For 9 crystals of space group R-3m, I calculated the mean nearest-neighbour distance and elastic constant C12 with MACE-MPA-0+D3(BJ), using MACE. The values are collected below.

| crystal | mean nearest-neighbour distance (Å) | C12 (GPa) |
|---|---|---|
| AlGaCu2O4 | 1.89 | 85 |
| Zn2AlGa3O8 | 1.96 | 130 |
| InAgO2 | 2.14 | 58 |
| YScAl2N4 | 2.15 | 150 |
| CaZn3O4 | 2.20 | 128 |
| Sn2TeS3 | 2.64 | 24 |
| Bi2S3 | 2.78 | 27 |
| La2GeCl2 | 2.96 | 28 |
| NaLaTe2 | 3.21 | 17 |

There is a general tendency for the elastic constant C12 to be lower in crystals whose mean nearest-neighbour distance is larger, with some departures. An exception is YScAl2N4: its mean nearest-neighbour distance (2.15 Å) is larger than that of AlGaCu2O4 (1.89 Å), yet its elastic constant C12 (150 GPa) is higher than that of AlGaCu2O4 (85 GPa). CaZn3O4 and InAgO2 do not follow the tendency either. For CaZn3O4 the mean nearest-neighbour distance is larger (2.20 Å, as opposed to 2.14 Å for InAgO2), whereas its elastic constant C12 is higher, 128 GPa compared with 58 GPa. Although the mean nearest-neighbour distance is almost identical for InAgO2 (2.14 Å) and YScAl2N4 (2.15 Å), the elastic constant C12 differs markedly: 58 GPa against 150 GPa.